The table lists minimum direct gap and mean nearest-neighbour distance for 15 crystals of space group P3m1 that contain oxygen, all calculated with AM05 in SIESTA.

\begin{tabular}{lrr}
\hline
crystal & minimum direct gap (eV) & mean nearest-neighbour distance (Å) \\
\hline
Si3CO8 & 4.716 & 1.510 \\
TiSi3O8 & 4.399 & 1.639 \\
MgBeO2 & 4.355 & 1.730 \\
LaLuO3 & 4.332 & 2.274 \\
La5YO9 & 3.843 & 2.387 \\
Mg4SiGeO8 & 3.745 & 1.822 \\
La5ScO9 & 3.306 & 2.342 \\
HfSiGe2O8 & 2.877 & 1.706 \\
ZnBeO2 & 2.259 & 1.727 \\
SiGe2SnO8 & 2.230 & 1.703 \\
Mg3CdO4 & 1.228 & 2.015 \\
MgCdO2 & 0.824 & 2.045 \\
BeCdO2 & 0.716 & 1.785 \\
SiGe2PbO8 & 0.624 & 1.716 \\
Zn3CdO4 & 0.271 & 1.984 \\
\hline
\end{tabular}

Plotted against each other, mean nearest-neighbour distance and minimum direct gap scatter without a clear trend in this set. The mean nearest-neighbour distance of HfSiGe2O8 is 1.706 Å, close to the 1.716 Å of SiGe2PbO8, yet the minimum direct gap is 2.877 eV for one and 0.624 eV for the other.